Change in volume per atom and substitution energy for a set of antimony-doped crystals

Listed here are change in volume per atom and substitution energy for 11 antimony-doped crystals. They were obtained from calculations with UPET 0.3.1 at the PET-OMat-S level.

\begin{tabular}{lrrrr}
\hline
crystal & crystal structure & defect & change in volume (\%) & substitution energy (eV) \\
\hline
LaTi2TaO8 & I-4m2 & Sb-doped, cell of 36 atoms & 1.85 & 6.84 \\
NbN & WC type & Sb-doped, cell of 36 atoms & 1.53 & 5.47 \\
MoN & P6\_3mc & Sb-doped, cell of 32 atoms & 2.58 & 5.26 \\
Mg2InAgS4 & I-42m & Sb-doped, cell of 40 atoms & 1.77 & 3.76 \\
Cu2ZnSnSe4 & I-42m & Sb-doped, cell of 32 atoms & 1.22 & 1.28 \\
SnGeSiC & P3m1 & Sb-doped, cell of 36 atoms & 0.48 & 1.05 \\
Si7Ge9 & P3m1 & Sb-doped, cell of 48 atoms & 1.06 & 0.74 \\
SiGe & Pnma & Sb-doped, cell of 32 atoms & 1.55 & 0.68 \\
Al3Ga2InAs6 & Cm & Sb-doped, cell of 24 atoms & 1.97 & 0.61 \\
Rh2As & antifluorite & Sb-doped, cell of 24 atoms & 2.05 & 0.60 \\
Si2Ge3Sn & I-4m2 & Sb-doped, cell of 30 atoms & 0.34 & 0.30 \\
\hline
\end{tabular}

At the upper end of the substitution energy range is Sb-doped LaTi2TaO8 with 6.84 eV. At the lower end is Sb-doped Si2Ge3Sn with 0.30 eV. No clear dependence of the change in volume per atom on the substitution energy can be read from the table.